The formation energies given below for 15 crystals that contain nitrogen were obtained from r2SCAN+SOC calculations performed with the unnamed code. The mean atomic mass requires no calculation, being determined by the composition of each crystal.

```
crystal     structure  formation energy (eV/atom)  mean atomic mass (u)
TaWCN            Pmm2                       -0.73                    98
TaN             P-62m                       -1.35                    97
W3MoN4          P-6m2                       -0.21                    88
Ta3Mo3C4N2         P2                       -0.57                    76
ZrHfN2           R-3m                       -1.92                    74
Zr3N           P6_322                       -1.05                    72
Ca6PbBiN2       Fm-3m                       -1.07                    68
Zr2N        CdI2 type                       -1.35                    65
Zn2InN           R-3m                        0.14                    65
HfTi2N3        P2_1/m                       -1.91                    53
Ga4P3N          Pm-3m                        0.21                    48
Ti3N           P6_322                       -1.09                    39
Ti2N        CdI2 type                       -1.44                    37
B6SbP2N3         P31m                        0.12                    24
MgSiN2          I-42d                       -1.34                    20
```

The formation energy ranges from -1.92 eV/atom for ZrHfN2 to 0.21 eV/atom for Ga4P3N. We find no consistent trend linking the formation energy to the mean atomic mass among the entries listed.